Shear modulus, bulk modulus and formation energy for crystals that contain gallium

The table below lists the shear modulus, bulk modulus and formation energy of 19 crystals that contain gallium, calculated at the MACE-MPA-0 level with MACE 0.3.16.

| crystal | structure | shear modulus (GPa) | bulk modulus (GPa) | formation energy (eV/atom) |
|---|---|---|---|---|
| Al3GaO6 | R3 | 128.3 | 225.73 | -2.872 |
| Al4GaCuO8 | F-43m | 89.1 | 195.25 | -2.613 |
| Al2GaInO6 | Pm | 87.5 | 183.75 | -2.416 |
| Ti2AlGa | Cmmm | 71.5 | 123.52 | -0.451 |
| LuGa3O6 | R3 | 68.8 | 174.96 | -2.410 |
| Sc3AlGa4O12 | P1 | 57.5 | 140.14 | -2.743 |
| MgGa4CdO8 | R3m | 56.0 | 155.46 | -2.000 |
| GaB3As4 | P3m1 | 44.1 | 106.79 | 0.072 |
| La2MnGa6 | Fm-3m | 41.5 | 60.15 | -0.589 |
| AlGa4As5 | Imm2 | 33.7 | 68.36 | -0.380 |
| Ga4Sb3P | P-43m | 28.0 | 53.41 | -0.201 |
| Al2GaIn2As5 | C2 | 26.6 | 62.79 | -0.349 |
| Al2Ga2Sb3As | R3m | 25.9 | 52.01 | -0.198 |
| Al2Ga2In4SbAs7 | Amm2 | 24.7 | 56.15 | -0.283 |
| Al2Ga3InSb6 | P31m | 24.1 | 48.92 | -0.161 |
| SmGa2FeNi | I-4m2 | 23.8 | 73.60 | -0.402 |
| GaIn3As3N | Pmm2 | 22.4 | 64.09 | -0.070 |
| SrLaGa8 | C2/m | 22.2 | 47.82 | -0.475 |
| Al2GaInS6 | P-6m2 | 18.6 | 80.08 | -0.571 |

Broadly, bulk modulus and formation energy move in opposite directions: where the bulk modulus is higher, the formation energy is usually lower. GaB3As4 and SrLaGa8 are an exception: the bulk modulus of GaB3As4 is higher (106.79 GPa against 47.82 GPa), but its formation energy of 0.072 eV/atom is higher than that of SrLaGa8 (-0.475 eV/atom).